### Table of net spin moment per atom and volume per atom for crystals of space group P-6m2

VASP was used to calculate the net spin moment per atom and volume per atom of 11 crystals of space group P-6m2 with PBE, and the results were entered in the table.

| crystal | net moment per atom (μB) | volume per atom (Å³) |
|---|---|---|
| Mn2CoPd | 2.31 | 13.9 |
| HfZn5GaCo6 | 0.00 | 13.4 |
| KYMn2O6 | 0.60 | 12.0 |
| ScCo6P4 | 0.00 | 11.5 |
| ZrCr6GaSn5 | 0.00 | 16.7 |
| Mn2CoCuSn2 | 1.19 | 15.5 |
| Mn2CdTe3 | 0.00 | 25.5 |
| Cr2AsP | 1.10 | 14.9 |
| LiFe6P4 | 0.52 | 11.3 |
| Co8SiGe3 | 0.01 | 11.4 |
| TaNiN2 | 0.18 | 10.3 |

The 4 crystals that contain manganese had a mean net spin moment per atom of 1.02 μB, the others a mean of 0.26 μB. Sorting the crystals by net spin moment per atom left their values of volume per atom without any clear pattern.

Whether every one of these crystals can be made was not shown by these calculations. Some of them exist only on paper.